We calculate the work function and density of states near the Fermi level of 9 films with (0001) faces with PBEsol in GPAW and collect the values in the table below. Before these calculations, PBE relaxes the crystal structures.

```
crystal           crystal structure                     film  work function (eV)  DOS within 0.2 eV of the Fermi level (states/eV per atom)
Zn(0001)                        hcp                   12.4 Å                 4.2                                                      0.226
LiZn3(0001)                P6_3/mmc                    8.7 Å                 4.2                                                      0.317
ZnIr2Si2(0001)                P-3m1                   16.5 Å                 5.1                                                      0.354
Ta3Mo2Si10(0001)                  –  11 Å, Mo at the surface                 4.5                                                      0.574
TaSi2(0001)                       –  11 Å, Ta at the surface                 4.3                                                      0.733
VSi2(0001)                   P6_222                   12.7 Å                 4.2                                                      0.840
CoCu2(0001)                   P-3m1                   19.0 Å                 5.0                                                      0.871
Fe3Co2(0001)                      –   8 Å, Co at the surface                 3.7                                                      0.906
Pd2Rh(0001)                       –  14 Å, Pd at the surface                 5.2                                                      2.148
```

The table reveals no clear link between the work function and the density of states near the Fermi level. Fe3Co2(0001) shows the smallest work function, 3.7 eV, and Pd2Rh(0001) the largest, 5.2 eV.